## Computed minimum direct gaps for a set of crystals of space group R-3m that contain nitrogen

We calculated the minimum direct gaps of 7 crystals of space group R-3m that contain nitrogen with G0W0@PBE, using VASP, and collect the results in the table below. Structural relaxation had been carried out separately with r2SCAN before the properties were computed. The mean atomic mass is determined by the composition and is therefore not an outcome of the calculations.

```
crystal  mean atomic mass (u)  minimum direct gap (eV)
MgCN2                    16.1                      6.6
NaN3                     16.3                      7.8
CaCN2                    20.0                      6.1
ScAlN2                   25.0                      3.9
NaNbN2                   36.0                      2.0
RbNbN2                   51.6                      1.9
NaTaN2                   58.0                      2.7
```

Of all entries, the minimum direct gap is largest for NaN3, at 7.8 eV, and smallest for RbNbN2, at 1.9 eV. The minimum direct gap and the mean atomic mass are inversely correlated: where the minimum direct gap is larger, the mean atomic mass is usually lower. For NaN3 and MgCN2 the trend is reversed: NaN3 has the larger minimum direct gap of the two (7.8 eV against 6.6 eV), while its mean atomic mass is higher (16.3 u against 16.1 u).